Here are 16 films that contain oxygen, with their electron affinity and band gap as calculated with PW91 using SIESTA 5.4.2. Before these calculations, the crystal structures had been relaxed with PBE.

```
crystal           crystal structure    film  electron affinity (eV)  band gap (eV)
HfGeO4(100)                    Cmmm  13.2 Å                     6.9          0.922
GeSnO4(010)                    Cmmm  13.3 Å                     6.7          0.722
NbBO4(110)                 I4_1/amd   6.7 Å                     5.2          2.586
Ga2O3(100)                     C2/m  12.1 Å                     5.2          1.881
HfVO4(010)                       Pc   4.9 Å                     4.9          0.273
AlInCdO4(11-20)                 R3m   6.7 Å                     4.8          1.236
Ta2O5(010)                     Pmmn  13.1 Å                     4.4          0.943
Li2TaSbO6(11-20)                R-3   5.2 Å                     4.1          2.448
ZnBeO2(11-20)                  P3m1   5.9 Å                     3.5          2.712
HfO2(100)                    Pca2_1   7.9 Å                     2.9          4.016
LiO(11-20)                 P6_3/mmc   7.9 Å                     2.8          1.772
LiAlO2(001)                P4_12_12   6.3 Å                     2.6          3.839
Ti2N2O(010)                  Cmc2_1   6.1 Å                     2.4          2.094
Lu2Si2O7(110)                  C2/m  15.9 Å                     2.3          4.192
LaAlO3(100)                  I4/mcm   8.1 Å                     2.3          3.756
CsClO3(100)                  Pmn2_1  13.1 Å                     0.7          5.243
```

Looking at band gap alone, CsClO3(100) leads with 5.243 eV, and HfVO4(010) trails with 0.273 eV. Where the band gap is larger, the electron affinity is mostly smaller. The tendency has exceptions, among them NbBO4(110) and LiO(11-20). Although the band gap of NbBO4(110) is larger, at 2.586 eV against 1.772 eV, its electron affinity is larger: 5.2 eV against 2.8 eV.